For 8 crystals of three elements, the longitudinal speeds of sound listed here were calculated with PET-OMAD-S, using UPET. As for the mean atomic mass, it follows from the formula and involves no calculation.

| crystal | structure | longitudinal speed of sound (km/s) | mean atomic mass (u) |
|---|---|---|---|
| CaMg2N2 | P-3m1 | 8.460 | 23.3 |
| CaClF | P4/nmm | 5.581 | 31.5 |
| TiV2Si6 | C222 | 8.425 | 35.4 |
| Al3In2P5 | R3m | 5.968 | 46.5 |
| Sc4Cu3Ag | Im-3m | 4.952 | 59.8 |
| LaSc3As4 | Pm-3m | 4.628 | 71.7 |
| Mg4AuRh3 | Im-3m | 4.736 | 75.4 |
| SiSn2Pb | R3m | 3.306 | 118.2 |

Where the longitudinal speed of sound is higher, the mean atomic mass is usually lower. One exception is TiV2Si6: its longitudinal speed of sound is higher than that of CaClF (8.425 km/s against 5.581 km/s), yet its mean atomic mass, 35.4 u, is higher than that of CaClF, 31.5 u. The longitudinal speed of sound ranges from 3.306 km/s for SiSn2Pb to 8.460 km/s for CaMg2N2.